## Calculated values for crystals of the NiAs type: density and lattice parameter a

Here we turn to 15 crystals of the NiAs type. Their density and lattice parameter a, as listed in the table, come from calculations with PBE performed in CP2K. Only the mean atomic mass is independent of the calculations. It is obtained from the formula of each crystal.

| crystal | density (g/cm³) | a (Å) | mean atomic mass (u) |
|---|---|---|---|
| AlN | 3.95 | 2.855 | 20 |
| ScN | 4.13 | 3.150 | 29 |
| TiP | 4.12 | 3.497 | 39 |
| NbN | 8.18 | 2.980 | 53 |
| RuGe | 9.05 | 3.474 | 87 |
| TiTe | 6.68 | 3.736 | 88 |
| CrTe | 6.23 | 4.156 | 90 |
| MnTe | 6.25 | 4.137 | 91 |
| GeSn | 6.14 | 4.148 | 96 |
| InSe | 6.11 | 4.080 | 97 |
| CdRh | 8.63 | 4.415 | 108 |
| PtS | 11.19 | 3.735 | 114 |
| SnSb | 6.52 | 4.333 | 120 |
| MnBi | 9.08 | 4.340 | 132 |
| IrSn | 12.71 | 4.079 | 155 |

The lattice parameter a ranges from 2.855 Å for AlN to 4.415 Å for CdRh. A higher mean atomic mass generally goes along with a larger lattice parameter a in this table. A comparison of PtS with CrTe runs the other way. With 114 u against 90 u, the mean atomic mass of PtS is higher, while its lattice parameter a, 3.735 Å against 4.156 Å, is smaller. A further exception is provided by IrSn and CdRh. Although IrSn has the higher mean atomic mass (155 u against 108 u), its lattice parameter a is smaller than that of CdRh (4.079 Å against 4.415 Å). The 3 crystals that contain nitrogen have a mean lattice parameter a of 2.995 Å, compared with 4.011 Å for the rest. Volumes from PBE tend to be slightly larger than measured ones, which makes the densities slightly too low.